The table lists the density, Fermi velocity, volume per atom and density of states near the Fermi level of 10 crystals that contain gold, which I calculated with PBE+D4 in CP2K.

| crystal | density (g/cm³) | mean Fermi velocity (×10⁵ m/s) | volume per atom (Å³) | DOS within 0.2 eV of the Fermi level (states/eV per atom) |
|---|---|---|---|---|
| CdAu (CsCl type) | 13.79 | 15.430 | 18.625 | 0.2 |
| AuSe (NiAs type) | 11.01 | 5.436 | 20.805 | 0.6 |
| AuSe (rock salt) | 11.44 | 10.925 | 20.028 | 0.5 |
| ZnAu (CsCl type) | 14.02 | 15.180 | 15.541 | 0.2 |
| TlAuP2 (R3m) | 8.02 | 5.823 | 23.970 | 0.6 |
| Ga2Au (antifluorite) | 9.84 | 11.113 | 18.919 | 0.3 |
| ZnAu (R-3m) | 13.76 | 10.856 | 15.835 | 0.3 |
| AuSe (wurtzite) | 9.15 | 4.877 | 25.031 | 0.7 |
| Li2AuAs (Heusler) | 8.13 | 9.235 | 14.595 | 0.3 |
| AuSe3 (P4/mmm) | 8.36 | 11.294 | 21.557 | 0.4 |

For the 4 crystals that contain selenium, the density of states near the Fermi level averages 0.6 states/eV per atom, while the others average 0.3 states/eV per atom. In general, where the volume per atom is larger, the density of states near the Fermi level tends to be higher too. An exception to this tendency: CdAu has a volume per atom of 18.625 Å³, above the 14.595 Å³ of Li2AuAs, but its density of states near the Fermi level (0.2 states/eV per atom) is lower than that of Li2AuAs (0.3 states/eV per atom).